Films with (11-20) faces that contain phosphorus: electron affinity, mean nearest-neighbour distance and minimum direct gap

The table lists electron affinity, mean nearest-neighbour distance and minimum direct gap for 8 films with (11-20) faces that contain phosphorus. All values were calculated with PBEsol in the unnamed code.

\begin{tabular}{lrrrrr}
\hline
crystal & crystal structure & film & electron affinity (eV) & mean nearest-neighbour distance (Å) & minimum direct gap (eV) \\
\hline
Mg3P2(11-20) & P-3m1 & 10.3 Å & 3.58 & 2.5527 & 0.82 \\
Ga2In3As2P3(11-20) & R3m & 4.1 Å & 3.70 & 2.4249 & 1.85 \\
MgZnBeP2(11-20) & – & 8 Å, Be at the surface & 3.74 & 2.2774 & 1.21 \\
AlGa3InP5(11-20) & R3m & 3.9 Å & 3.82 & 2.3113 & 1.97 \\
In2AsP(11-20) & R3m & 8.5 Å & 4.03 & 2.5592 & 1.05 \\
ZnAlPS(11-20) & – & 13 Å, P at the surface & 4.15 & 2.3010 & 1.97 \\
In5Sb2P3(11-20) & R3m & 6.5 Å & 4.57 & 2.6184 & 0.50 \\
Sc2BiP(11-20) & P6\_3/mmc & 3.8 Å & 4.59 & 2.6188 & 0.53 \\
\hline
\end{tabular}

Crystals with a larger minimum direct gap mostly have a smaller mean nearest-neighbour distance. The tendency does not hold for every pair. For AlGa3InP5(11-20), the minimum direct gap is larger than for MgZnBeP2(11-20) (1.97 eV and 1.21 eV), but the mean nearest-neighbour distance is larger (2.3113 Å and 2.2774 Å).